# Results for crystals of space group C222: minimum direct gap, formation energy and mean nearest-neighbour distance

Below are calculated values of the minimum direct gap, formation energy and mean nearest-neighbour distance for 6 crystals of space group C222. The method is r2SCAN, and the program is VASP.

| crystal | minimum direct gap (eV) | formation energy (eV/atom) | mean nearest-neighbour distance (Å) |
|---|---|---|---|
| ScNb2AlO8 | 2.3 | -3.201 | 1.95 |
| ZrHf2GeO8 | 4.6 | -3.286 | 1.97 |
| ZnBe2Cl6 | 5.5 | -1.420 | 2.05 |
| Ga6AsP5 | 1.8 | -0.508 | 2.37 |
| ZnBeCd3Te4Se | 1.4 | -0.553 | 2.60 |
| ZnCd3PbTe4Se | 1.1 | -0.495 | 2.74 |

The formation energy is highest for ZnCd3PbTe4Se, with -0.495 eV/atom. It is lowest for ZrHf2GeO8, with -3.286 eV/atom. The formation energy and the mean nearest-neighbour distance tend to rise together. Where the formation energy is higher, the mean nearest-neighbour distance is mostly larger too. Compare ScNb2AlO8 with ZrHf2GeO8. The formation energy is higher for ScNb2AlO8 (-3.201 eV/atom) than for ZrHf2GeO8 (-3.286 eV/atom). Still, the mean nearest-neighbour distance of ScNb2AlO8 is smaller, at 1.95 Å against 1.97 Å.

A calculated crystal is not necessarily one that can be made. These calculations do not decide this. Some of the crystals here are known only on paper.